Computed density and volume per atom of crystals of space group P3m1

The following table reports calculated values of the density and volume per atom for 15 crystals of space group P3m1, obtained at the PBE level in VASP 6.6.1. Unlike the other entries, the mean atomic mass is taken from the formula rather than from the calculations.

```
crystal   mean atomic mass (u)  density (g/cm³)  volume per atom (Å³)
Mg3CdTe4                 86.97             4.13                 34.96
SiBi2Te5                135.51             7.15                 31.49
Cd4Se3                   98.08             5.43                 30.00
Cd2TeO                   92.10             6.01                 25.43
Si3Sb2Te                 75.90             5.61                 22.46
Ge2Sb2O                  80.96             6.11                 22.01
BaMnF2                   57.57             5.01                 19.09
CdSnO2                   65.78             6.41                 17.04
AlSi2N                   24.29             2.61                 15.44
HoMoN2                   72.22             8.57                 14.00
YAl2N3                   30.82             3.94                 13.00
ScGa2N3                  37.74             4.92                 12.73
NaH2                      8.34             1.11                 12.45
Zn2BeO3                  31.29             4.93                 10.53
BC5                      11.81             3.26                  6.01
```

Taken together, the entries show the mean atomic mass growing with the density in most cases, so that a higher density mostly goes with a higher mean atomic mass. One pair that goes against it is HoMoN2 and Cd4Se3. Although HoMoN2 has the higher density, 8.57 g/cm³ compared with 5.43 g/cm³, its mean atomic mass of 72.22 u is lower than the 98.08 u of Cd4Se3.

The atoms of Cd4Se3 are heavier on average than those of HoMoN2, yet Cd4Se3 is the less dense crystal. The explanation lies in the volume per atom, which is 30.00 Å³ for Cd4Se3 and only 14.00 Å³ for HoMoN2. The highest density in the set belongs to HoMoN2 (8.57 g/cm³), and the lowest to NaH2 (1.11 g/cm³).